For 6 crystals of space group P-3 that contain sulfur, the table shows the minimum direct gap, formation energy, lattice parameter a and density. These were obtained from PBEsol calculations in VASP.

| crystal | minimum direct gap (eV) | formation energy (eV/atom) | a (Å) | density (g/cm³) |
|---|---|---|---|---|
| K2HfSb2S6 | 1.786 | −0.99 | 6.7530 | 3.976 |
| K2SnAs2S6 | 1.562 | −0.63 | 6.6672 | 3.216 |
| K2ZrSb2S6 | 1.528 | −0.99 | 6.7648 | 3.450 |
| Na2SnAs2S6 | 1.495 | −0.56 | 6.5343 | 3.432 |
| Tl2SnAs2S6 | 1.147 | −0.31 | 6.6520 | 5.276 |
| K2TiSb2S6 | 0.771 | −0.91 | 6.6201 | 3.372 |

- As a tendency, the formation energy is lower in crystals whose lattice parameter a is larger. This does not hold for every pair.
- K2SnAs2S6 and K2TiSb2S6 go against this tendency. The lattice parameter a of K2SnAs2S6 is larger, 6.6672 Å against 6.6201 Å. Yet its formation energy is higher, −0.63 eV/atom against −0.91 eV/atom.
- The lattice parameter a averages 6.6178 Å over the 3 crystals that contain tin. Over the rest it averages 6.7126 Å.
- Consider K2TiSb2S6 6.6201 Å, K2ZrSb2S6 6.7648 Å, K2HfSb2S6 6.7530 Å. Only one element changes, going down its group. The lattice parameter a shows no steady trend.
- The lattice parameter a of K2ZrSb2S6 is 6.7648 Å, the largest in the table. The lattice parameter a of Na2SnAs2S6 is 6.5343 Å, the smallest.

These results say nothing about whether each crystal can be made. Some have so far only been described on paper.